The longitudinal speed of sound and transverse speed of sound of crystals of space group Pnma

We calculated the longitudinal speed of sound and transverse speed of sound of 7 crystals of space group Pnma with PBE in VASP 6.6.1, and the results are listed below.

| crystal | longitudinal speed of sound (km/s) | transverse speed of sound (km/s) |
|---|---|---|
| MgAgP | 4.5 | 1.8 |
| PtSi | 4.7 | 2.4 |
| CoReP | 5.7 | 2.9 |
| MgCuP | 6.0 | 3.3 |
| LiMgP | 7.1 | 4.2 |
| YCoO3 | 7.2 | 3.9 |
| Li3NO4 | 7.5 | 4.2 |

A higher transverse speed of sound mostly goes with a higher longitudinal speed of sound here, although the trend is not strict. LiMgP goes against this: its transverse speed of sound is higher than that of YCoO3 (4.2 km/s against 3.9 km/s), yet its longitudinal speed of sound is lower (7.1 km/s against 7.2 km/s).